**Calculated values for point defects in crystals that contain zinc: outward shift of the neighbours, defect formation energy, maximum shift of a host atom and maximum atomic spin moment**

Each of the 6 point defects in crystals that contain zinc in the table has been treated with WC in SIESTA, and the outward shift of the neighbours, defect formation energy, maximum shift of a host atom and maximum atomic spin moment given there are the results of these calculations.

```
crystal     crystal structure                                      defect  mean outward shift of neighbours (Å)  defect formation energy (eV)  max. shift of a host atom (Å)  max. spin moment of an atom (μB)
Zn2SeS                     Cm  Zn vacancy (site 1 of 6), cell of 35 atoms                                  -0.2                         3.180                          0.233                              0.00
MgZn2O3                  C2/m  Zn vacancy (site 2 of 2), cell of 23 atoms                                   0.1                         4.924                          0.129                              0.20
ZnGeCl6                     –         Zn vacancy, sheet, cell of 31 atoms                                   0.0                         5.304                          0.044                              0.25
Zn2SiO4                 I-42d                Zn vacancy, cell of 27 atoms                                   0.0                         6.668                          0.148                              0.26
InGaZnO4                  R3m                Ga vacancy, cell of 27 atoms                                   0.1                         8.582                          0.427                              0.54
Mg3Zn2CdO6               P3m1  Mg vacancy (site 2 of 3), cell of 35 atoms                                   0.2                         8.970                          0.290                              0.44
```

Within this set, the Ga vacancy in InGaZnO4 shows the largest maximum atomic spin moment and the Zn vacancy in Zn2SeS the smallest. A larger maximum atomic spin moment generally goes along with a higher defect formation energy in this table. A comparison of the Ga vacancy in InGaZnO4 with the Mg vacancy in Mg3Zn2CdO6 runs the other way. With 0.54 μB against 0.44 μB, the maximum atomic spin moment of the Ga vacancy in InGaZnO4 is larger, while its defect formation energy, 8.582 eV against 8.970 eV, is lower. The defects are neutral, and their energies refer to atoms exchanged with the pure elements.